**Calculated surface energy and mean nearest-neighbour distance for films with (110) faces**

Here are the surface energy and mean nearest-neighbour distance for 19 films with (110) faces. All values were calculated with LDA, using Quantum ESPRESSO 7.5.

```
crystal         crystal structure    film  surface energy (J/m²)  mean nearest-neighbour distance (Å)
CdTe(110)             zinc blende   9.1 Å                  0.345                                2.741
Cs2NaScF6(110)              Fm-3m  12.1 Å                  0.483                                2.198
In(110)                       fcc   9.8 Å                  0.548                                3.137
TiO2(110)                P4_2/mnm   6.4 Å                  0.648                                1.835
AlSb(110)             zinc blende  15.2 Å                  0.711                                2.633
SrMgScCd(110)                P4mm   5.2 Å                  0.810                                2.923
MnS(110)                rock salt   5.1 Å                  0.932                                2.267
LaSe(110)               rock salt   8.5 Å                  1.108                                2.927
ScAlN2(110)                P4/mmm  12.8 Å                  1.265                                2.071
SiO2(110)                  rutile   5.9 Å                  1.324                                1.688
Ag(110)                       fcc   8.5 Å                  1.381                                2.768
HfSiO4(110)              I4_1/amd   6.9 Å                  1.635                                1.709
Al2Ru(110)           antifluorite  10.2 Å                  1.717                                2.455
NbBO4(110)               I4_1/amd   8.7 Å                  1.811                                1.555
TiNiCu(110)                  I4mm   6.5 Å                  2.120                                2.428
Cu(110)                       fcc   7.5 Å                  2.124                                2.427
TiRu(110)               CsCl type   6.4 Å                  3.022                                2.568
MoB(110)                 I4_1/amd   4.4 Å                  3.207                                2.003
TaW3(110)                   Fm-3m   9.0 Å                  3.526                                2.670
```

I don't see a clear connection between the mean nearest-neighbour distance and the surface energy in these results. The mean nearest-neighbour distance is almost the same for AlSb(110) and TaW3(110), 2.633 Å and 2.670 Å, while the surface energy differs clearly, 0.711 J/m² against 3.526 J/m². TaW3(110) has the highest surface energy in the table, 3.526 J/m², and CdTe(110) the lowest, 0.345 J/m².